Computed density, minimum direct gap and volume per atom across crystals that contain antimony

The density, minimum direct gap and volume per atom of 9 crystals that contain antimony were computed in VASP at the PBEsol level and are listed here.

```
crystal	density (g/cm³)	minimum direct gap (eV)	volume per atom (Å³)
Ba2InSbO6 (Fm-3m)	7.123	0.9	14.2
AlB2Sb3 (I-4m2)	5.355	0.2	21.4
Al3InSb4 (P-4m2)	4.636	0.9	30.6
Al2Ga2Sb3As (Pm)	4.795	0.2	27.4
SbAsTe2S (Cm)	5.960	0.4	27.0
Al5Sb4As (I-4)	4.145	1.5	27.9
NaSrSb (P-62m)	4.141	0.9	31.1
Rb2CuSbCl6 (P-3m1)	3.487	1.8	27.1
CeRu4Sb12 (Im-3)	8.420	0.2	23.3
```

The volume per atom ranges from 14.2 Å³ for Ba2InSbO6 to 31.1 Å³ for NaSrSb. In most pairs, the crystal with the higher density has the smaller volume per atom.

Compare Al3InSb4 with Rb2CuSbCl6: the density is 4.636 g/cm³ against 3.487 g/cm³, while the volume per atom is 30.6 Å³ against 27.1 Å³, so Al3InSb4 has the larger volume per atom despite the higher density. Al3InSb4 takes up more volume per atom than Rb2CuSbCl6 yet has the higher density. The explanation is its mean atomic mass of 85.35 u, against 56.89 u. Density is mean atomic mass divided by volume per atom, so heavier atoms can outweigh a larger volume.